Each of the 11 crystals of space group P-3m1 that contain oxygen in the table was calculated with PBEsol in the unnamed plane-wave code, and the columns give the density, band gap, mean nearest-neighbour distance and net spin moment per atom that came out.

| crystal | density (g/cm³) | band gap (eV) | mean nearest-neighbour distance (Å) | net moment per atom (μB) |
|---|---|---|---|---|
| CdCu2SnO4 | 6.09 | 0.0 | 1.894 | 0.1 |
| LaYCo2O6 | 5.73 | 0.0 | 1.956 | 0.4 |
| LaYFe2O6 | 5.56 | 0.0 | 1.980 | 0.8 |
| Sr2MnSnO6 | 5.33 | 1.3 | 2.053 | 0.3 |
| BaSr2Fe3O9 | 6.20 | 0.0 | 2.062 | 0.7 |
| Sr2VGeO6 | 5.23 | 0.0 | 2.075 | 0.1 |
| Ba2SrFe3O9 | 6.52 | 0.0 | 2.083 | 0.7 |
| Sr2ReGeO6 | 6.52 | 0.0 | 2.085 | 0.3 |
| Hf2VO6 | 9.28 | 0.0 | 2.091 | 0.1 |
| Ce2GdO3 | 9.20 | 0.0 | 2.420 | 1.1 |
| Nd2SeO2 | 7.22 | 0.0 | 2.454 | 1.2 |

The density and the mean nearest-neighbour distance broadly move together here. Where the density is higher, the mean nearest-neighbour distance is mostly larger too. An example that breaks the trend is CdCu2SnO4, which has a higher density than Sr2VGeO6 (6.09 g/cm³ and 5.23 g/cm³) but a mean nearest-neighbour distance that is smaller (1.894 Å and 2.075 Å). Sorted from the largest mean nearest-neighbour distance to the smallest mean nearest-neighbour distance, the list starts with Nd2SeO2 at 2.454 Å and ends with CdCu2SnO4 at 1.894 Å.